**Comparing maximum atomic spin moment, gap between filled and empty levels, change in volume per atom and substitution energy across point defects in crystals that contain oxygen**

Below are 9 point defects in crystals that contain oxygen. Their maximum atomic spin moment, gap between filled and empty levels, change in volume per atom and substitution energy come from calculations with PBEsol, run in VASP.

<table>
<tr><th>crystal</th><th>crystal structure</th><th>defect</th><th>max. spin moment of an atom (μB)</th><th>gap between filled and empty levels (eV)</th><th>change in volume (%)</th><th>substitution energy (eV)</th></tr>
<tr><td>HfSn3O8</td><td>Pmmm</td><td>V-doped, cell of 24 atoms</td><td>0.95</td><td>0.09</td><td>-2.55</td><td>-1.3</td></tr>
<tr><td>ZnCdSn2O6</td><td>R3</td><td>Cr-doped, cell of 40 atoms</td><td>1.93</td><td>0.06</td><td>-1.62</td><td>0.1</td></tr>
<tr><td>BaTiO3</td><td>R3m</td><td>Fe-doped, −3% biaxial strain in the (0001) plane, cell of 35 atoms</td><td>1.67</td><td>0.00</td><td>-1.18</td><td>6.3</td></tr>
<tr><td>BiFeO3</td><td>R3c</td><td>Mn-doped, cell of 30 atoms</td><td>3.64</td><td>0.04</td><td>-0.41</td><td>-0.9</td></tr>
<tr><td>SiGeSn2O8</td><td>C2</td><td>Sb-doped, cell of 24 atoms</td><td>0.21</td><td>0.14</td><td>1.56</td><td>1.3</td></tr>
<tr><td>Y2Si2O7</td><td>C2/m</td><td>Sr-doped, cell of 33 atoms</td><td>0.15</td><td>0.00</td><td>2.49</td><td>4.2</td></tr>
<tr><td>AlAgO2</td><td>P6_3/mmc</td><td>Cd-doped, cell of 32 atoms</td><td>0.10</td><td>0.00</td><td>4.16</td><td>7.5</td></tr>
<tr><td>LiTaO3</td><td>Cmcm</td><td>Br-doped, cell of 30 atoms</td><td>0.30</td><td>0.57</td><td>4.33</td><td>3.9</td></tr>
<tr><td>AlGaO3</td><td>R3c</td><td>Pb-doped, cell of 40 atoms</td><td>0.25</td><td>0.00</td><td>4.98</td><td>8.1</td></tr>
</table>

Compare the columns for substitution energy and gap between filled and empty levels. Where the substitution energy is higher, the gap between filled and empty levels is mostly smaller. Not every pair fits. Compare Br-doped LiTaO3 (substitution energy 3.9 eV, gap between filled and empty levels 0.57 eV) with Mn-doped BiFeO3 (substitution energy -0.9 eV, gap between filled and empty levels 0.04 eV). The substitution energy is higher for Br-doped LiTaO3, and yet the gap between filled and empty levels is larger.

All defects here carry no charge, and their energies refer to atoms exchanged with the pure elements.